**Shortest interatomic distance and density for a set of crystals of space group R-3m**

The 6 crystals of space group R-3m in the table are listed with their shortest interatomic distance and density. These were obtained from calculations with PBE+D3(BJ) in the unnamed plane-wave code.

```json
[
  {"crystal": "As", "shortest distance (Å)": 2.535, "density (g/cm³)": 5.96},
  {"crystal": "Bi4Te3", "shortest distance (Å)": 3.063, "density (g/cm³)": 8.54},
  {"crystal": "SnSb2Te4", "shortest distance (Å)": 3.008, "density (g/cm³)": 6.58},
  {"crystal": "Bi", "shortest distance (Å)": 3.093, "density (g/cm³)": 10.04},
  {"crystal": "GeSb2Te4", "shortest distance (Å)": 2.965, "density (g/cm³)": 6.56},
  {"crystal": "Sb", "shortest distance (Å)": 2.934, "density (g/cm³)": 6.79}
]
```

The density ranges from 5.96 g/cm³ for As to 10.04 g/cm³ for Bi. The shortest interatomic distance and the density tend to rise together. An exception: SnSb2Te4, with a larger shortest interatomic distance than Sb (3.008 Å against 2.934 Å), has a density of 6.58 g/cm³, which is lower than the 6.79 g/cm³ of Sb.